## Point defects in crystals that contain copper compared by maximum gap near the Fermi level, defect formation energy and maximum shift of a host atom

The table lists the maximum gap near the Fermi level, defect formation energy and maximum shift of a host atom of 6 point defects in crystals that contain copper, calculated with LDA in CP2K.

| crystal | crystal structure | defect | max. gap near the Fermi level (eV) | defect formation energy (eV) | max. shift of a host atom (Å) |
|---|---|---|---|---|---|
| Cu2ZnSnS4 | I-4 | Cu vacancy (site 2 of 2), cell of 31 atoms | 0.4 | 0.931 | 0.10 |
| CuBiSCl2 | Cmcm | S interstitial, cell of 31 atoms | 0.7 | 1.034 | 1.10 |
| CuI | zinc blende | Cu vacancy, cell of 31 atoms | 1.4 | -1.311 | 0.07 |
| CuP2 | P2_1/c | H interstitial, cell of 25 atoms | 0.3 | 1.038 | 0.32 |
| In2Cu2SeS3 | C2 | S vacancy (site 1 of 2), cell of 31 atoms | 0.3 | 2.318 | 0.60 |
| AlInCu2O4 | P-3m1 | Al-on-In antisite, cell of 32 atoms | 0.9 | -4.574 | 0.20 |

The maximum shift of a host atom and the defect formation energy tend to rise together: a larger maximum shift of a host atom usually comes with a higher defect formation energy. Compare the S interstitial in CuBiSCl2 with the H interstitial in CuP2: the maximum shift of a host atom is 1.10 Å for the S interstitial in CuBiSCl2 and 0.32 Å for the H interstitial in CuP2, while the defect formation energy is 1.034 eV and 1.038 eV. So the crystal with the larger maximum shift of a host atom here has the lower defect formation energy. The defect energies refer to neutral defects, with atoms exchanged with the pure elements.